Using rev-vdW-DF2 in VASP 6.6.1, we computed the defect formation energy and gap between filled and empty levels of 15 point defects in crystals that contain tin. The table summarizes these results.

```
crystal       crystal structure                                             defect  defect formation energy (eV)  gap between filled and empty levels (eV)
HfSnSe4                   P-3m1                  Cu interstitial, cell of 25 atoms                         0.314                                      0.00
MoSnS4                    P-6m2                  Sn interstitial, cell of 25 atoms                         0.614                                      0.00
PtSnS4                     P3m1                  Sn interstitial, cell of 25 atoms                         0.883                                      0.00
Ge4SnTe4Se                  R3m         Te vacancy (site 4 of 4), cell of 29 atoms                         2.321                                      0.00
SnBiSbSe4                   R3m                Se-on-Sb antisite, cell of 28 atoms                         1.312                                      0.00
GeSnSe2                  Pmc2_1                  Ge interstitial, cell of 33 atoms                         1.862                                      0.02
TiSnSeS3                   P3m1                   O interstitial, cell of 37 atoms                        -1.194                                      0.07
PtSn2Se2S4                P-3m1         S vacancy (next to 3 Pt), cell of 35 atoms                         2.279                                      0.12
GeSnO2                   P4/nmm         O vacancy (next to 4 Sn), cell of 31 atoms                         4.114                                      0.16
SnBr2                      Pnma         Br vacancy (1-fold site), cell of 23 atoms                         2.954                                      0.17
PtSnSe3S                     Pm                   O interstitial, cell of 25 atoms                        -0.870                                      0.26
MgSnTeS                     R3m                 S-on-Te antisite, cell of 28 atoms                        -0.720                                      0.33
ZrHfSn2Se4S4               P3m1                   O interstitial, cell of 37 atoms                        -1.300                                      0.46
SnSeS                      P3m1   S-on-Sn antisite (site 3 of 4), cell of 36 atoms                         1.802                                      0.50
PtSnSe2S2                  P3m1  Pt-on-Se antisite (site 1 of 2), cell of 24 atoms                         1.083                                      0.58
```

No systematic dependence of the defect formation energy on the gap between filled and empty levels appears in these data. For the 9 crystals that contain sulfur, the gap between filled and empty levels averages 0.26 eV. For the others, it averages 0.06 eV.

All defects are neutral, and their energies are given for exchange of atoms with the pure elements.